This table gives calculated density, mean nearest-neighbour distance and band gap of 15 crystals that contain aluminium. The calculations were done with PBE+D3(BJ) in the unnamed code.

| crystal | density (g/cm³) | mean nearest-neighbour distance (Å) | band gap (eV) |
|---|---|---|---|
| Al3B5N8 (Pm) | 2.5 | 1.5200 | 2.38 |
| AlCuS2 (R-3m) | 3.5 | 2.1978 | 1.41 |
| AlInSeS (P3m1) | 4.2 | 2.4926 | 1.23 |
| Al2Ga2Se3S (P3m1) | 4.0 | 2.4248 | 1.07 |
| Al3GaIn4Se6S2 (P3m1) | 4.6 | 2.5282 | 0.96 |
| AlGaIn2Se3S (P3m1) | 4.8 | 2.5315 | 0.84 |
| Al2B2AsN3 (Pmm2) | 3.0 | 1.6894 | 0.83 |
| AlGa2In3Se3S3 (Cm) | 4.6 | 2.4898 | 0.81 |
| AlGa2In9Te3Se9 (P31m) | 5.3 | 2.6519 | 0.46 |
| Al3B5P8 (Pm) | 2.7 | 1.9845 | 0.00 |
| AlB2N3 (P-6m2) | 2.3 | 1.5909 | 0.00 |
| Al2AsBr (Cm) | 3.2 | 2.4372 | 0.00 |
| AlB2P3 (P-3m1) | 2.6 | 2.0120 | 0.00 |
| Al2AsN (P3m1) | 4.2 | 2.2350 | 0.00 |
| Al3B5N8 (P3m1) | 2.6 | 1.6315 | 0.00 |

Density and mean nearest-neighbour distance mostly change together, with higher densities going along with larger mean nearest-neighbour distances. Compare Al2B2AsN3 and AlB2P3. With 3.0 g/cm³, the density of Al2B2AsN3 is higher than the 2.6 g/cm³ of AlB2P3, yet its mean nearest-neighbour distance, 1.6894 Å, is smaller than 2.0120 Å.

Band gaps calculated with PBE+D3(BJ) are usually smaller than measured ones.